## Table of band gap, mean nearest-neighbour distance and work function: films with (110) faces

Below are band gap, mean nearest-neighbour distance and work function for 8 films with (110) faces. The values come from r2SCAN calculations run in VASP 6.6.1.

```
crystal        crystal structure                    film  band gap (eV)  mean nearest-neighbour distance (Å)  work function (eV)
Ga3In2N5(110)                  –  8 Å, In at the surface           0.00                                2.085                 3.9
AlCuRu(110)         half-Heusler                   6.0 Å           0.00                                2.420                 4.5
NbAlRu2(110)              P4/mmm                   4.4 Å           0.00                                2.565                 4.6
BSi2As(110)                I-42d                   5.4 Å           0.00                                2.038                 4.6
Ge3C2(110)                  Imm2                   4.9 Å           0.00                                1.994                 4.7
TaNbRu2(110)              P4/mmm                   8.6 Å           0.00                                2.641                 4.7
AlRe2B2(110)                Cmmm                  11.7 Å           0.00                                2.092                 4.8
VWSi4(110)                  C2/m                   5.9 Å           0.00                                2.486                 5.0
```

No clear link between mean nearest-neighbour distance and work function appears here. 2.641 Å for TaNbRu2(110) is the largest mean nearest-neighbour distance listed. The smallest is 1.994 Å, for Ge3C2(110).